**Density of states near the Fermi level, change in volume per atom and distance to the site's neighbours, calculated for point defects in crystals that contain cobalt**

We calculated density of states near the Fermi level, change in volume per atom and distance to the site's neighbours for 14 point defects in crystals that contain cobalt with PBEsol, running VASP. The values follow.

| crystal | crystal structure | defect | DOS within 0.4 eV of the Fermi level (states/eV per atom) | change in volume (%) | mean distance to neighbours (Å) |
|---|---|---|---|---|---|
| CoNi2Si6 | P-3m1 | As-doped, cell of 36 atoms | 0.234 | 1.23 | 2.57 |
| CoNi3Si8 | Pmmm | 12.5% As | 0.283 | 3.63 | 2.60 |
| CoIrSi4 | P4/mmm | Cu-doped, cell of 24 atoms | 0.289 | −0.61 | 2.43 |
| Al3CoCu | P3m1 | Ni-doped, cell of 30 atoms | 0.345 | −0.54 | 2.54 |
| MnCo2Si | Heusler | Zn-doped, cell of 32 atoms | 0.402 | 0.13 | 2.47 |
| CoNiB2 | C2/m | Cu-doped, cell of 24 atoms | 0.427 | 0.73 | 2.18 |
| Al7Co | P2/m | 7.14% Ge | 0.444 | 0.31 | 2.85 |
| Al3Co2 | C2/m | 8.33% Fe | 0.560 | −0.02 | 2.58 |
| ZrInFeCo | F-43m | 25% Ta | 0.735 | −1.38 | 2.60 |
| Fe6CoPt | P4/mmm | 4.17% Mn | 0.831 | 0.20 | 2.55 |
| AlCo | P-3m1 | 16.7% Sn | 0.897 | 7.67 | 2.89 |
| Fe3Co2Ni7 | Pmmm | 14.3% Au | 0.906 | 5.78 | 2.56 |
| HfCo2 | cubic Laves | Zn-doped, cell of 24 atoms | 1.230 | 1.50 | 2.42 |
| TiTa2Co9 | P3m1 | 3.7% Ru | 1.371 | 0.45 | 2.36 |

The distance to the site's neighbours is largest for AlCo with 16.7% Sn and smallest for Cu-doped CoNiB2. In these data, change in volume per atom does not follow distance to the site's neighbours in any clear way. Averaged over the 4 crystals that contain aluminium, the distance to the site's neighbours is 2.71 Å, against 2.47 Å for the rest.